PBEsol calculations in the unnamed code give the volume per atom and density of the 10 crystals of four elements listed here. The mean atomic mass is not a calculated result but follows from the formula.

| crystal | structure | volume per atom (Å³) | mean atomic mass (u) | density (g/cm³) |
|---|---|---|---|---|
| Al10Co3PtRh | Pm | 15.553 | 49.64 | 5.30 |
| CoCu2Ag2Rh3 | P1 | 13.517 | 88.81 | 10.91 |
| NiPt3Si4Ge4 | P4/mmm | 16.249 | 87.23 | 8.91 |
| ScNi6Te2C2 | Pm | 14.294 | 61.49 | 7.14 |
| Fe2CoNiB2 | Fmm2 | 8.542 | 41.82 | 8.13 |
| InHgPSe | R3m | 26.887 | 106.34 | 6.57 |
| CaMnBiBr | Pmm2 | 28.537 | 95.97 | 5.58 |
| ZrHf2SnH8 | R-3m | 9.844 | 47.91 | 8.08 |
| LiCoIrSi | F-43m | 10.975 | 71.54 | 10.83 |
| ScZrAgHg5 | Amm2 | 20.134 | 155.88 | 12.86 |

CaMnBiBr has the largest volume per atom, 28.537 Å³, and Fe2CoNiB2 the smallest, 8.542 Å³. Crystals with a larger volume per atom mostly have a higher mean atomic mass as well. Exceptions exist. For Al10Co3PtRh, the volume per atom is 15.553 Å³ and the mean atomic mass 49.64 u, for CoCu2Ag2Rh3 they are 13.517 Å³ and 88.81 u, so the volume per atom of Al10Co3PtRh is larger while its mean atomic mass is lower. CaMnBiBr and ScZrAgHg5 also run against the tendency, since the volume per atom is larger for CaMnBiBr (28.537 Å³ against 20.134 Å³) but the mean atomic mass of CaMnBiBr (95.97 u) is lower than that of ScZrAgHg5 (155.88 u). For the 4 crystals that contain cobalt, the mean volume per atom is 12.147 Å³. For the rest it is 19.324 Å³.